Calculations with LDA in GPAW 26.7.0 provided the volume per atom, maximum zone-centre phonon frequency without LO shift and minimum optical phonon frequency for the 6 crystals that contain tungsten in the following table.

| crystal | structure | volume per atom (Å³) | max. phonon at Γ, no LO shift (cm⁻¹) | min. optical phonon at Γ (cm⁻¹) |
|---|---|---|---|---|
| WMoSe4 | P-6m2 | 19.4 | 355.7 | 27 |
| NbW | Cmmm | 16.0 | 237.7 | 171 |
| RuW | P4/mmm | 14.2 | 214.1 | 148 |
| W2MoSi6 | C222 | 13.1 | 426.2 | 158 |
| WMoS4 | P-6m2 | 17.0 | 473.0 | 33 |
| PtW | Pmma | 14.7 | 188.1 | 91 |

The volume per atom ranges from 13.1 Å³ for W2MoSi6 to 19.4 Å³ for WMoSe4. Crystals with a larger volume per atom mostly have a lower minimum optical phonon frequency. For NbW and RuW, the tendency is reversed. Although NbW has the larger volume per atom (16.0 Å³ against 14.2 Å³), its minimum optical phonon frequency of 171 cm⁻¹ is higher than that of RuW, 148 cm⁻¹. As calculated with LDA, volumes are usually slightly below measured values, so the densities are slightly high.